### Computed change in volume per atom and distance to the site's neighbours of point defects in crystals that contain molybdenum

The table below holds calculated values of change in volume per atom and distance to the site's neighbours for 17 point defects in crystals that contain molybdenum. All of them come from LDA runs in CP2K.

\begin{tabular}{lrrrr}
\hline
crystal & crystal structure & defect & change in volume (\%) & mean distance to neighbours (Å) \\
\hline
Mo3SeS5 & Cm & 10\% Cl & -0.1 & 2.49 \\
MoTeS & P6\_3mc & 25\% N & -3.8 & 2.03 \\
Mo4Te6SeS & Pm & 8.33\% Sb & -1.8 & 2.71 \\
MoSnS4 & P-6m2 & Cu-doped, cell of 24 atoms & -3.4 & 2.39 \\
Mo3Sb7 & Im-3m & 7.14\% As & -1.5 & 2.71 \\
CrMoC2 & P6\_3/mmc & 12.5\% Co & -0.2 & 2.05 \\
Mo4Se5S3 & P3m1 & 20\% P & -3.3 & 2.42 \\
MoTe2 & P2\_1/m & 6.25\% Bi & -0.6 & 2.81 \\
MoP & WC type & 25\% S & -0.1 & 2.43 \\
Al10CoMo & R-3 & 2.5\% Zn & -0.2 & 2.75 \\
MoPI & P6\_3mc & 25\% Se & -2.5 & 2.54 \\
MoS2 & P6\_3/mmc & 25\% As, +2\% biaxial strain in the (0001) plane & -0.2 & 2.58 \\
MoSeS & P3m1 & Sb-doped, cell of 36 atoms & 1.9 & 2.70 \\
Mo2TeSe2S & P3m1 & Sb-doped, +1.6\% biaxial strain in the (0001) plane, cell of 24 atoms & -0.5 & 2.76 \\
RbMo3Te3 & P6\_3/m & K-doped, cell of 28 atoms & -1.0 & 3.60 \\
Mo2TeSe3 & P3m1 & Sb-doped, −1.5\% biaxial strain in the (0001) plane, cell of 54 atoms & -0.5 & 2.71 \\
MoSe2 & P6\_3/mmc & Cu-doped, cell of 24 atoms & 0.5 & 2.50 \\
\hline
\end{tabular}

The distance to the site's neighbours ranges from 2.03 Å for MoTeS with 25% N to 3.60 Å for K-doped RbMo3Te3. Sorting by the distance to the site's neighbours leaves the change in volume per atom without any clear pattern. Nearly equal distances to the site's neighbours, 2.71 Å for Mo3Sb7 with 7.14% As and 2.70 Å for Sb-doped MoSeS, come with changes in volume per atom that differ clearly, −1.5 % and 1.9 %.